Here we look at 11 carbon interstitials. The table shows their defect formation energy and maximum shift of a host atom. We calculated these values with MACE-MPA-0, using MACE.

| crystal | crystal structure | defect | defect formation energy (eV) | max. shift of a host atom (Å) |
|---|---|---|---|---|
| Zr3O | P6_322 | C interstitial, cell of 25 atoms | −1.661 | 0.04 |
| Os | hcp | C interstitial, cell of 37 atoms | 2.925 | 0.07 |
| HfZn2Ge | P4/mmm | C interstitial, cell of 33 atoms | 0.843 | 0.10 |
| TiNb2Al9 | C2/m | C interstitial, cell of 37 atoms | 0.561 | 0.10 |
| Al4CuRu | I422 | C interstitial, cell of 25 atoms | 1.230 | 0.22 |
| TaSiC2 | P3m1 | C interstitial, cell of 37 atoms | 1.711 | 0.31 |
| Al3Cu2 | P-3m1 | C interstitial, cell of 31 atoms | 1.988 | 0.32 |
| TaSi2 | P6_222 | C interstitial, cell of 28 atoms | 3.445 | 0.33 |
| Si | I4_1/amd | C interstitial, cell of 33 atoms | 1.622 | 0.39 |
| Zr4HfCN4 | Cm | C interstitial, cell of 31 atoms | 4.016 | 0.88 |
| ScS | rock salt | C interstitial, cell of 33 atoms | 2.979 | 0.97 |

The maximum shift of a host atom and the defect formation energy tend to move together. Where the maximum shift of a host atom is larger, the defect formation energy is usually higher too. A few crystals may not follow this. Here is one exception. The maximum shift of a host atom of the C interstitial in Al4CuRu is 0.22 Å, and that of the C interstitial in Os is 0.07 Å. So the C interstitial in Al4CuRu has the larger maximum shift of a host atom. But the defect formation energy of the C interstitial in Al4CuRu is lower: 1.230 eV, compared with 2.925 eV for the C interstitial in Os. Which crystal has the highest defect formation energy? The answer is the C interstitial in Zr4HfCN4, with 4.016 eV. The lowest defect formation energy is found for the C interstitial in Zr3O, with −1.661 eV. The defect energies are for atoms exchanged with the pure elements. All of the defects are neutral.